This table gives calculated values of the degree of spin polarisation near the Fermi level, net spin moment per atom, density of states near the Fermi level and volume per atom for 6 crystals of space group P3m1. The calculations were carried out with PBEsol in the unnamed plane-wave code.

```json
[
  {"crystal": "CoRu6Mo3", "degree of spin polarisation (%)": 0, "net moment per atom (μB)": 0.13, "DOS within 0.2 eV of the Fermi level (states/eV per atom)": 0.98, "volume per atom (Å³)": 13.706},
  {"crystal": "HfCo2Cu", "degree of spin polarisation (%)": 42, "net moment per atom (μB)": 0.83, "DOS within 0.2 eV of the Fermi level (states/eV per atom)": 0.89, "volume per atom (Å³)": 13.366},
  {"crystal": "CoRu", "degree of spin polarisation (%)": 1, "net moment per atom (μB)": 0.54, "DOS within 0.2 eV of the Fermi level (states/eV per atom)": 1.09, "volume per atom (Å³)": 11.939},
  {"crystal": "CoCu2Ru", "degree of spin polarisation (%)": 19, "net moment per atom (μB)": 0.29, "DOS within 0.2 eV of the Fermi level (states/eV per atom)": 0.95, "volume per atom (Å³)": 11.786},
  {"crystal": "LiMnSO", "degree of spin polarisation (%)": 39, "net moment per atom (μB)": 0.53, "DOS within 0.2 eV of the Fermi level (states/eV per atom)": 0.29, "volume per atom (Å³)": 11.027},
  {"crystal": "Co3Ni2Ru", "degree of spin polarisation (%)": 49, "net moment per atom (μB)": 0.94, "DOS within 0.2 eV of the Fermi level (states/eV per atom)": 1.14, "volume per atom (Å³)": 11.011}
]
```

- The degree of spin polarisation near the Fermi level and the volume per atom tend to move in opposite directions: most crystals with a higher degree of spin polarisation near the Fermi level have a smaller volume per atom.
- The comparison of HfCo2Cu with CoCu2Ru runs against this pattern. Although HfCo2Cu has a higher degree of spin polarisation near the Fermi level (42 % versus 19 %), its volume per atom of 13.366 Å³ is larger than that of CoCu2Ru (11.786 Å³).
- The largest volume per atom in the table belongs to CoRu6Mo3 (13.706 Å³), while Co3Ni2Ru has the smallest (11.011 Å³).